The lattice parameter a and band gap of crystals of space group P3m1 that contain boron

We collect here the lattice parameter a and band gap of 14 crystals of space group P3m1 that contain boron. PBE calculations in Quantum ESPRESSO provide every value.

```
crystal      a (Å)  band gap (eV)
InB2Sb3       3.62            0.0
YScBN3        3.15            0.2
ScBN2         3.09            2.1
AlGa2BAs2N2   3.44            0.0
W3MoB8        3.02            0.0
AlB3N4        2.71            3.6
InBP2         3.65            0.0
GaBP2         3.52            0.4
AlBP2         3.52            0.5
GaBBi2        4.18            0.0
In2BAs3       4.07            0.0
ScBSb2        3.61            0.0
ScGa2B3N6     2.93            1.4
ScAl3B2N6     3.02            2.4
```

Of all entries, GaBBi2 shows the largest lattice parameter a (4.18 Å), while AlB3N4 shows the smallest (2.71 Å). The lattice parameter a and the band gap mostly move in opposite directions in this table. Compare GaBP2 with W3MoB8: the lattice parameter a of GaBP2, 3.52 Å, exceeds that of W3MoB8, 3.02 Å, yet the band gap of GaBP2, 0.4 eV, is larger than the 0.0 eV of W3MoB8. Of the crystals in the table, 6 contain nitrogen. Their mean lattice parameter a is 3.06 Å, against 3.65 Å for the remainder.